This entry collects the density of states near the Fermi level and defect formation energy of 17 point defects in crystals that contain titanium. All values come from PBE+D3(BJ) calculations run in VASP.

| crystal | crystal structure | defect | DOS within 0.4 eV of the Fermi level (states/eV per atom) | defect formation energy (eV) |
|---|---|---|---|---|
| TiReMo2S8 | Pmm2 | Ti-on-Mo antisite (site 1 of 2), cell of 24 atoms | 0.31 | -2.224 |
| TiSe2 | CdI2 type | O interstitial, cell of 28 atoms | 0.27 | -1.046 |
| HfTiSe4 | P-3m1 | O interstitial, cell of 25 atoms | 0.17 | -0.988 |
| HfTiTe2Se2 | P3m1 | Hf-on-Ti antisite, cell of 24 atoms | 0.32 | -0.455 |
| TiCl3 | P6_3/mcm | Ti interstitial, cell of 25 atoms | 0.61 | 0.322 |
| ZrTiAs2Br2 | P2/m | As interstitial, cell of 25 atoms | 0.49 | 0.536 |
| Ti2Se3S | P3m1 | H interstitial, cell of 25 atoms | 0.34 | 0.693 |
| TiPt2Se4S2 | P3m1 | Se-on-Pt antisite (next to 3 S and 3 Se), cell of 36 atoms | 0.33 | 1.752 |
| Ti3TaSe8 | P-3m1 | Se vacancy (site 2 of 4), cell of 35 atoms | 0.46 | 2.425 |
| TiPtTe2Se2 | Pm | Se vacancy (next to 1 Pt and 2 Ti), cell of 23 atoms | 0.37 | 2.483 |
| TiPtSe4 | P-3m1 | Se vacancy (next to 3 Ti), cell of 23 atoms | 0.45 | 2.936 |
| Zr3TiSe7S | P3m1 | Se vacancy (site 1 of 7), cell of 35 atoms | 0.32 | 3.082 |
| TiSnTe2S2 | P3m1 | Ti vacancy, cell of 23 atoms | 0.47 | 3.932 |
| TiSnSe4 | P2/m | Ti vacancy, cell of 23 atoms | 0.29 | 4.156 |
| TiMoSe3S | P3m1 | Ti vacancy (next to 6 Se), cell of 35 atoms | 0.30 | 4.814 |
| TiPtMo2S8 | P3m1 | S-on-Mo antisite (site 1 of 2), cell of 36 atoms | 0.41 | 5.830 |
| TiTaSnS6 | P3m1 | Ti vacancy, cell of 35 atoms | 0.39 | 7.491 |

The defect formation energy and the density of states near the Fermi level show no clear relation in this table. Separating out the 11 crystals that contain selenium gives a mean density of states near the Fermi level of 0.33 states/eV per atom for that group and 0.45 states/eV per atom for the remainder. Of the crystals in the table, the Ti interstitial in TiCl3 has the highest density of states near the Fermi level, at 0.61 states/eV per atom, and the O interstitial in HfTiSe4 has the lowest, at 0.17 states/eV per atom. Defects here carry no charge, and their energies are taken relative to the pure elements with which atoms are exchanged.